Calculated values of the band gap and elastic constant C12 are reported for 8 crystals of space group R-3c that contain oxygen. The unnamed code was used throughout, with PBEsol as the method.

<table>
<tr><th>crystal</th><th>band gap (eV)</th><th>C12 (GPa)</th></tr>
<tr><td>LiWO3</td><td>0.0</td><td>49.9</td></tr>
<tr><td>NaBiO3</td><td>0.5</td><td>71.5</td></tr>
<tr><td>Gd2O3</td><td>3.1</td><td>133.7</td></tr>
<tr><td>LiOsO3</td><td>0.0</td><td>123.1</td></tr>
<tr><td>Sc2O3</td><td>4.2</td><td>161.0</td></tr>
<tr><td>LiBiO3</td><td>0.7</td><td>75.1</td></tr>
<tr><td>Ti2O3</td><td>0.0</td><td>181.7</td></tr>
<tr><td>Zr3O2</td><td>0.0</td><td>92.9</td></tr>
</table>

The elastic constant C12 does not vary in any systematic way with the band gap for these crystals.